# Formation energy and lattice parameter a of crystals of space group R3m that contain arsenic

Below are 7 crystals of space group R3m that contain arsenic with their formation energy and lattice parameter a. All values were calculated with PBE+D3(BJ) using CP2K 2026.2.

\begin{tabular}{lrr}
\hline
crystal & formation energy (eV/atom) & a (Å) \\
\hline
InBSbAs & 0.251 & 3.995 \\
CdSiAs2 & 0.108 & 4.114 \\
GaBSbAs & 0.087 & 3.860 \\
AlBSbAs & 0.067 & 3.834 \\
Al3Ga2SbAs4 & -0.317 & 4.088 \\
Cd2AsCl & -0.372 & 4.472 \\
Al2Ga3As4P & -0.384 & 3.988 \\
\hline
\end{tabular}

Of all entries, Cd2AsCl has the largest lattice parameter a, at 4.472 Å, and AlBSbAs the smallest, at 3.834 Å. Sorting by formation energy gives no recognisable order in lattice parameter a.